Using FLEUR at the PBEsol level, we calculated the band gaps of 13 crystals of space group P4_2/mnm. The values are listed below. Each crystal structure was first relaxed with r2SCAN, and the calculations were then performed on the relaxed structures. Unlike the other columns, the mean atomic mass was not calculated. It is fixed by the formula of each crystal.

| crystal | mean atomic mass (u) | band gap (eV) |
|---|---|---|
| Ga3Ru | 77.56 | 0.36 |
| AlSb | 74.37 | 0.73 |
| TaO2 | 70.98 | 0.00 |
| TiSe2 | 68.60 | 0.00 |
| HfNi4P2 | 67.89 | 0.00 |
| Ga3Fe | 66.25 | 0.43 |
| MgSe | 51.64 | 2.49 |
| AlAs | 50.95 | 1.30 |
| TiS2 | 37.33 | 0.00 |
| AlP | 28.98 | 1.67 |
| VO2 | 27.65 | 0.00 |
| BeO | 12.51 | 7.07 |
| Be | 9.01 | 0.00 |

No clear trend links the mean atomic mass to the band gap in these results. The series AlP 1.67 eV, AlAs 1.30 eV, AlSb 0.73 eV differs in one element only, taken successively down its group. Along it, the band gap falls each time.